## Films with (100) faces: density of states near the Fermi level and work function

The table below lists the density of states near the Fermi level and work function of 17 films with (100) faces, calculated with optB88-vdW in CP2K. The geometries were not relaxed in these calculations but taken from an earlier relaxation with PBE.

| crystal | crystal structure | film | DOS within 0.2 eV of the Fermi level (states/eV per atom) | work function (eV) |
|---|---|---|---|---|
| Sr2ZnNiP2F2(100) | – | 8 Å, Ni at the surface | 0.301 | 4.0 |
| NiIrSi2(100) | Pmn2_1 | 12.2 Å | 0.330 | 5.1 |
| NbW2Si6(100) | C2/m | 16.0 Å | 0.429 | 4.5 |
| TaNi3(100) | Pmmn | 6.4 Å | 0.455 | 4.9 |
| TiNbO4(100) | Cmmm | 13.4 Å | 0.490 | 5.1 |
| WMoSi4(100) | C2/m | 7.9 Å | 0.506 | 4.7 |
| Pt3Ge2(100) | Cmcm | 5.3 Å | 0.520 | 5.3 |
| ZrHfGe2(100) | Pmmn | 7.9 Å | 0.525 | 4.0 |
| Ti3NbN4(100) | I4/mmm | 8.6 Å | 0.532 | 3.2 |
| WP2(100) | C2/m | 7.4 Å | 0.554 | 5.0 |
| CaPd2Ge2(100) | I4/mmm | 8.7 Å | 0.572 | 4.3 |
| WMoN2(100) | Imm2 | 8.6 Å | 0.589 | 4.8 |
| TiPtSi2(100) | Pmn2_1 | 6.1 Å | 0.635 | 4.8 |
| Ti2Si3Ge(100) | C2 | 4.2 Å | 0.641 | 4.5 |
| TaMoN(100) | P4/nmm | 7.7 Å | 0.692 | 4.3 |
| Cu3Se2(100) | P-42_1m | 12.8 Å | 0.716 | 5.6 |
| MoSiGe(100) | I4mm | 6.6 Å | 0.782 | 4.8 |

The highest density of states near the Fermi level in the table belongs to MoSiGe(100), at 0.782 states/eV per atom. The lowest belongs to Sr2ZnNiP2F2(100), at 0.301 states/eV per atom. For these crystals, knowing the work function gives little indication of the density of states near the Fermi level. Taking the 3 crystals that contain nickel as a group gives a mean density of states near the Fermi level of 0.362 states/eV per atom, compared with 0.585 states/eV per atom for the rest of the table.